Table: maximum atomic spin moment and density of crystals that contain manganese

Here you find 8 crystals that contain manganese, each with its maximum atomic spin moment and density. These numbers come from PBE+rVV10L calculations run in VASP.

```
crystal  structure  max. spin moment of an atom (μB)  density (g/cm³)
MnPt        P4/mmm                              3.57             14.4
Mn2FeCo     P4/mmm                              2.77              8.3
Mn2FePt     P4/mmm                              3.67             11.7
MnCo        P4/mmm                              1.78              8.9
MnPd        P4/mmm                              3.74              9.2
Mn2FeNi     P4/mmm                              3.47              8.0
MnGa4        Im-3m                              1.21              6.4
MnZnNi2       Pmmm                              3.38              8.2
```

The largest maximum atomic spin moment in the table belongs to MnPd, with 3.74 μB, and the smallest to MnGa4, with 1.21 μB. In most cases, the crystal with the larger maximum atomic spin moment also has the higher density. An exception: Mn2FeNi has a maximum atomic spin moment of 3.47 μB and MnCo one of 1.78 μB, so the maximum atomic spin moment of Mn2FeNi is larger. Even so, the density of Mn2FeNi (8.0 g/cm³) is lower than that of MnCo (8.9 g/cm³).